### Computed maximum zone-centre phonon frequency without LO shift and mean nearest-neighbour distance for a set of crystals of two elements

This table gives maximum zone-centre phonon frequency without LO shift and mean nearest-neighbour distance for 13 crystals of two elements. The values are not measured. They were calculated with PBE, using the unnamed code.

| crystal | structure | max. phonon at Γ, no LO shift (cm⁻¹) | mean nearest-neighbour distance (Å) |
|---|---|---|---|
| SnC7 | R3 | 1034.20 | 1.63 |
| Ti2N | rutile | 628.09 | 2.08 |
| ZrO2 | fluorite | 548.81 | 2.22 |
| Mg3P2 | Pn-3m | 375.87 | 2.61 |
| Zn2Al5 | C2/m | 307.72 | 2.81 |
| MgAl | R-3m | 298.89 | 2.99 |
| Nb3Ir | Pm-3n | 287.42 | 2.66 |
| ZnAl | R-3m | 241.56 | 2.82 |
| SiGe2 | fluorite | 215.31 | 2.69 |
| MgAg3 | P6_3/mmc | 211.47 | 2.94 |
| TaW2 | Fmmm | 188.14 | 2.75 |
| TaIr3 | Cu3Au type | 169.95 | 2.77 |
| ZnSn | I-4m2 | 136.47 | 2.84 |

Of all crystals in the table, SnC7 has the highest maximum zone-centre phonon frequency without LO shift and ZnSn the lowest. As a rule of thumb for this table, the higher the maximum zone-centre phonon frequency without LO shift, the smaller the mean nearest-neighbour distance. Not every pair of crystals follows it. MgAl and TaW2 do not follow this tendency. MgAl has the higher maximum zone-centre phonon frequency without LO shift (298.89 cm⁻¹ against 188.14 cm⁻¹), but its mean nearest-neighbour distance is larger (2.99 Å against 2.75 Å). Likewise, Zn2Al5 does not follow the tendency when set against SiGe2. With 307.72 cm⁻¹, Zn2Al5 has the higher maximum zone-centre phonon frequency without LO shift, while SiGe2 has 215.31 cm⁻¹. The mean nearest-neighbour distance of Zn2Al5, however, is larger: 2.81 Å, where SiGe2 has 2.69 Å.